Crystals of two elements and their calculated density of states near the Fermi level, formation energy and mean nearest-neighbour distance

We list 8 crystals of two elements in the table below. Each row shows the density of states near the Fermi level, formation energy and mean nearest-neighbour distance of one crystal. These values were computed with PBEsol in VASP.

| crystal | DOS within 0.2 eV of the Fermi level (states/eV per atom) | formation energy (eV/atom) | mean nearest-neighbour distance (Å) |
|---|---|---|---|
| Co2Pd (C2/c) | 0.983 | 0.0822 | 2.4870 |
| Au3Bi2 (P-3m1) | 0.494 | 0.0340 | 2.8518 |
| MnB2 (P6/mmm) | 0.310 | -0.3318 | 1.8903 |
| CuRu (R-3m) | 1.106 | 0.3081 | 2.6108 |
| Ni3P (P6_322) | 0.403 | -0.1848 | 2.1387 |
| Cu7Ir (P4/mmm) | 0.459 | 0.0640 | 2.5259 |
| HgTe (rock salt) | 0.559 | -0.0627 | 3.0040 |
| HfSn (R-3m) | 0.729 | -0.2377 | 3.0644 |

- Crystals with a higher density of states near the Fermi level mostly have a higher formation energy as well.
- HfSn and Cu7Ir go against this tendency. The density of states near the Fermi level of HfSn is higher, at 0.729 states/eV per atom against 0.459 states/eV per atom. Yet its formation energy is lower, at -0.2377 eV/atom against 0.0640 eV/atom.
- The formation energy ranges from -0.3318 eV/atom for MnB2 to 0.3081 eV/atom for CuRu.